The table below lists the volume per atom, formation energy and density of 10 crystals that contain antimony, all of which were calculated with PET-OMat-S+D3(BJ) in UPET.

| crystal | volume per atom (Å³) | formation energy (eV/atom) | density (g/cm³) |
|---|---|---|---|
| LuNiSb (half-Heusler) | 19.660 | −0.9234 | 10.007 |
| ZnSb (Pbca) | 23.961 | 0.0271 | 6.485 |
| BiSbS2Br2 (Pmn2_1) | 26.508 | −0.7035 | 5.791 |
| In7Sb3As4 (R3m) | 31.301 | −0.0881 | 5.565 |
| In3SbAsP (Cm) | 29.521 | −0.1057 | 5.364 |
| Ga4SbAs5 (I-4) | 25.002 | −0.0758 | 5.149 |
| AlGa3SbAs3 (Cm) | 24.313 | −0.2412 | 4.975 |
| Al3In3Sb5P (Cm) | 30.231 | −0.0743 | 4.876 |
| Ga3In3SbP5 (P31m) | 24.107 | −0.2271 | 4.766 |
| Sr3SbCl3 (Pm-3m) | 34.763 | −2.1057 | 3.350 |

Of all the entries, ZnSb shows the highest formation energy, namely 0.0271 eV/atom, and Sr3SbCl3 the lowest, namely −2.1057 eV/atom. We see no clear relation between the density and the formation energy in this table.